### Results for crystals of space group P-6m2 (maximum zone-centre phonon frequency without LO shift and volume per atom)

What follows are calculated maximum zone-centre phonon frequency without LO shift and volume per atom for 16 crystals of space group P-6m2. I did the calculations in UPET at the PET-OMAD-S level.

| crystal | max. phonon at Γ, no LO shift (cm⁻¹) | volume per atom (Å³) |
|---|---|---|
| Na6BiP | 214 | 26.9 |
| Ba2Ag2TeC | 208 | 26.5 |
| ZnCdAsCl | 241 | 24.3 |
| LaAlGe | 340 | 22.9 |
| Sc2Pb2P2C | 440 | 21.6 |
| Mg4CuAs3 | 376 | 21.1 |
| AlGaSbN | 445 | 20.3 |
| ScTaS2 | 409 | 19.3 |
| AlGaAsN | 491 | 16.7 |
| Zr4AlInN2 | 532 | 16.5 |
| TiTaCu2 | 234 | 14.5 |
| TaWBC | 714 | 13.0 |
| HfNbC2 | 683 | 12.0 |
| ZrTiN2 | 672 | 10.5 |
| Ta2MoN3 | 583 | 10.4 |
| Ta2V2CN3 | 620 | 9.7 |

I see a general trend: a larger volume per atom usually comes with a lower maximum zone-centre phonon frequency without LO shift. Compare Sc2Pb2P2C with TiTaCu2. The volume per atom of Sc2Pb2P2C is 21.6 Å³, that of TiTaCu2 14.5 Å³, but the maximum zone-centre phonon frequency without LO shift of Sc2Pb2P2C, 440 cm⁻¹, is higher than that of TiTaCu2, 234 cm⁻¹.

One caveat: calculations of this sort cannot confirm that every crystal here can be made, and some are only known on paper.